## Calculated values: electronic permittivity, static permittivity and minimum direct gap of crystals of space group C2 that contain oxygen

The table lists the electronic permittivity, static permittivity and minimum direct gap of 7 crystals of space group C2 that contain oxygen, calculated with PBEsol in Quantum ESPRESSO 7.5. The column for mean atomic mass reflects only the formula of each crystal, not any calculated property.

```
crystal  electronic relative permittivity  mean atomic mass (u)  static relative permittivity  minimum direct gap (eV)
CO2                                   2.8                 14.67                          5.71                      7.6
Si2CO6                                2.8                 18.24                          5.66                      6.3
SiO2                                  2.1                 20.03                          3.48                      5.8
TiSi2O6                               2.9                 22.23                          5.60                      4.4
Si2SnO6                               2.8                 30.10                          5.86                      3.5
HfSi2O6                               2.7                 36.74                          4.95                      5.3
AgAsO2                                4.7                 53.70                          9.13                      2.5
```

AgAsO2 shows the highest static permittivity in the table (9.13), while SiO2 shows the lowest static permittivity (3.48). The electronic permittivity and the static permittivity tend to rise together in this table. Take TiSi2O6 and CO2. The electronic permittivity of TiSi2O6 is higher, 2.9 against 2.8, but its static permittivity, 5.60, is lower than that of CO2, 5.71.